Below are 9 crystals of space group R3m that contain nitrogen with their effective hole mass and band gap. All values come from SCAN calculations run in VASP. Before these calculations, all structures had been relaxed with PBEsol.

```
crystal     hole mass (mₑ)  band gap (eV)
TaRuCN                 0.1          0.370
B2PN                   0.3          0.411
AlBAsN                 0.3          0.550
YSc3In3N7              0.4          1.197
Y2ScAlN4               0.4          0.622
Sc3GaIn3N7             0.5          1.027
YSc3Ga3N7              0.6          0.900
Y2ScGaN4               0.6          0.969
ScInN2                 0.9          1.617
```

- Crystals with a larger band gap mostly have a larger effective hole mass as well.
- YSc3In3N7 goes against this tendency. Its band gap is larger than that of YSc3Ga3N7 (1.197 eV against 0.900 eV), yet its effective hole mass is smaller (0.4 mₑ against 0.6 mₑ).
- Among the 3 crystals that contain indium, the band gap averages 1.280 eV. The other crystals average 0.637 eV.